# Calculated surface energy, electron affinity and band gap of films with (100) faces that contain oxygen

For 14 films with (100) faces that contain oxygen, the surface energy, electron affinity and band gap have been calculated with PBE, using SIESTA 5.4.2. The results are collected in the table below.

| crystal | crystal structure | film | surface energy (J/m²) | electron affinity (eV) | band gap (eV) |
|---|---|---|---|---|---|
| LuYV2O8(100) | I-4m2 | 7.1 Å | 0.5 | 4.27 | 3.0 |
| ScGaO3(100) | C2/m | 19.0 Å | 0.6 | 3.01 | 3.3 |
| HfGeO4(100) | Cmmm | 6.5 Å | 0.6 | 6.44 | 1.5 |
| LiMnAsO4(100) | I-4 | 12.4 Å | 0.6 | 4.32 | 1.6 |
| ZrTiO4(100) | Pmma | 3.9 Å | 0.6 | 4.12 | 2.8 |
| ScInO3(100) | C2/m | 11.5 Å | 0.9 | 4.18 | 1.9 |
| HfWO4(100) | Pmn2_1 | 6.1 Å | 1.0 | 3.19 | 0.3 |
| HfO2(100) | P4_2/nmc | 7.2 Å | 1.0 | 2.06 | 3.8 |
| Sr2ZrSnO6(100) | I4/m | 11.6 Å | 1.1 | 2.98 | 2.7 |
| MgSiO3(100) | C2/m | 5.2 Å | 1.1 | 3.69 | 2.7 |
| SrHfO3(100) | I4/mcm | 11.6 Å | 1.3 | 1.70 | 3.9 |
| MgZn2O3(100) | C2 | 4.8 Å | 1.3 | 3.44 | 2.0 |
| YScO3(100) | Pnma | 8.6 Å | 1.3 | 2.21 | 3.4 |
| MgZnO2(100) | Ama2 | 4.9 Å | 1.4 | 3.20 | 2.0 |

A larger electron affinity is, for the most part, accompanied by a smaller band gap. This does not hold for LuYV2O8(100) and HfWO4(100). The electron affinity is 4.27 eV for LuYV2O8(100) and 3.19 eV for HfWO4(100), while the band gap is 3.0 eV and 0.3 eV, so the band gap of LuYV2O8(100) is larger. Likewise, ZrTiO4(100) has a larger electron affinity than MgZnO2(100) (4.12 eV and 3.20 eV, respectively), while the band gap of ZrTiO4(100), 2.8 eV, is larger than the value of 2.0 eV found for MgZnO2(100). Of the crystals in the table, HfGeO4(100) has the largest electron affinity, at 6.44 eV, and SrHfO3(100) the smallest, at 1.70 eV. HfWO4(100) and MgZnO2(100) show that a similar electron affinity need not imply a similar band gap: their electron affinities are 3.19 eV and 3.20 eV, their band gaps 0.3 eV and 2.0 eV.